**Mean nearest-neighbour distance and surface energy of films that contain molybdenum**

The mean nearest-neighbour distance and surface energy given here for 11 films that contain molybdenum are calculated values (PET-OMAD-S, UPET).

```json
[
  {"crystal": "MoSiO4(100)", "crystal structure": "Cmmm", "film": "6.3 Å", "mean nearest-neighbour distance (Å)": 1.8019, "surface energy (J/m²)": 1.3},
  {"crystal": "TaWMo(010)", "crystal structure": "Fmm2", "film": "9.2 Å", "mean nearest-neighbour distance (Å)": 2.6932, "surface energy (J/m²)": 3.0},
  {"crystal": "ZnMoO4(110)", "crystal structure": "P2/c", "film": "7.2 Å", "mean nearest-neighbour distance (Å)": 1.8083, "surface energy (J/m²)": 0.6},
  {"crystal": "TiMoN2(10-10)", "crystal structure": "P-3m1", "film": "9.8 Å", "mean nearest-neighbour distance (Å)": 2.0781, "surface energy (J/m²)": 1.8},
  {"crystal": "MoSiC2(11-20)", "crystal structure": "P6_3mc", "film": "7.8 Å", "mean nearest-neighbour distance (Å)": 1.8771, "surface energy (J/m²)": 2.0},
  {"crystal": "ZrAlMoN3(110)", "crystal structure": "I4mm", "film": "4.3 Å", "mean nearest-neighbour distance (Å)": 2.0264, "surface energy (J/m²)": 1.2},
  {"crystal": "MoB2(11-20)", "crystal structure": "P6/mmm", "film": "4.5 Å", "mean nearest-neighbour distance (Å)": 1.9207, "surface energy (J/m²)": 2.5},
  {"crystal": "TaWMo3(010)", "crystal structure": "Cm", "film": "6.7 Å", "mean nearest-neighbour distance (Å)": 2.6569, "surface energy (J/m²)": 3.1},
  {"crystal": "MoP(11-20)", "crystal structure": "WC type", "film": "11.2 Å", "mean nearest-neighbour distance (Å)": 2.4087, "surface energy (J/m²)": 2.5},
  {"crystal": "HfMoAs2(010)", "crystal structure": "Imm2", "film": "5.3 Å", "mean nearest-neighbour distance (Å)": 2.5378, "surface energy (J/m²)": 2.1},
  {"crystal": "RuMo(11-20)", "crystal structure": "WC type", "film": "9.6 Å", "mean nearest-neighbour distance (Å)": 2.5968, "surface energy (J/m²)": 2.9}
]
```

TaWMo(010) has the largest mean nearest-neighbour distance of all entries, 2.6932 Å, while MoSiO4(100) has the smallest mean nearest-neighbour distance, 1.8019 Å. The surface energy tends to increase with the mean nearest-neighbour distance: crystals whose mean nearest-neighbour distance is larger mostly have a higher surface energy. An exception is TiMoN2(10-10): its mean nearest-neighbour distance is larger than that of MoB2(11-20) (2.0781 Å against 1.9207 Å), yet its surface energy is lower (1.8 J/m² against 2.5 J/m²).